**Computed density and volume per atom of selected crystals that contain iridium**

The table below lists the density and volume per atom of 9 crystals that contain iridium. All values were calculated with LDA in GPAW 26.7.0. One should expect slightly too small volumes from LDA, and therefore slightly too high densities.

\begin{tabular}{lrrr}
\hline
crystal & structure & density (g/cm³) & volume per atom (Å³) \\
\hline
Al9NiAgIr & P4mm & 5.76 & 14.46 \\
PdIrGe & P4/nmm & 13.67 & 15.03 \\
Ga3Au2Ir2Si3 & Pm & 11.22 & 15.87 \\
Al5Ir & Pmmm & 6.19 & 14.63 \\
TiZnIr2 & Heusler & 15.27 & 13.53 \\
LaIrSi3 & I4mm & 7.87 & 17.52 \\
Al3CoNiIr & P3m1 & 9.03 & 11.98 \\
Al3Cu2Ir & P4/mmm & 8.71 & 12.72 \\
IrW & Pmma & 21.67 & 14.41 \\
\hline
\end{tabular}

We see no clear trend connecting the volume per atom to the density here. Density here is computed as the mean atomic mass in u divided by the volume per atom in Å³, and then multiplied by 1.6605 to express it in g/cm³. The 4 crystals that contain aluminium have a mean density of 7.42 g/cm³, compared with 13.94 g/cm³ for the others.